Density and volume per atom of crystals of space group P6/mmm

For 11 crystals of space group P6/mmm, the density and volume per atom were calculated with r2SCAN+D3(BJ) in VASP and are given in the table. The mean atomic mass is fixed by the formula of each crystal.

| crystal | density (g/cm³) | volume per atom (Å³) | mean atomic mass (u) |
|---|---|---|---|
| TlBi2 | 11.0 | 31.4 | 207.45 |
| BaAu5 | 14.2 | 21.9 | 187.03 |
| SrAu5 | 14.2 | 21.0 | 178.75 |
| RbAu5 | 13.7 | 21.6 | 178.39 |
| InBi2 | 9.7 | 30.6 | 177.59 |
| BaAu2 | 10.6 | 27.9 | 177.09 |
| BaSb2 | 5.8 | 36.0 | 126.95 |
| BaAs2 | 5.6 | 28.3 | 95.72 |
| BaSi2 | 4.3 | 24.8 | 64.50 |
| BaC2 | 6.9 | 12.9 | 53.78 |
| LiC12 | 2.3 | 8.5 | 11.62 |

The density and the mean atomic mass tend to rise together across the table. Compared with TlBi2, SrAu5 goes against the tendency. Its density is higher (14.2 g/cm³ against 11.0 g/cm³), but its mean atomic mass is lower (178.75 u against 207.45 u). TlBi2 and SrAu5 differ in both mean atomic mass and volume per atom. TlBi2 has the heavier atoms. Its volume per atom, 31.4 Å³ against 21.0 Å³, is also larger. The volume difference is the larger effect, so TlBi2 is the less dense crystal. The 4 crystals that contain gold have a mean density of 13.2 g/cm³. The others have a mean density of 6.5 g/cm³.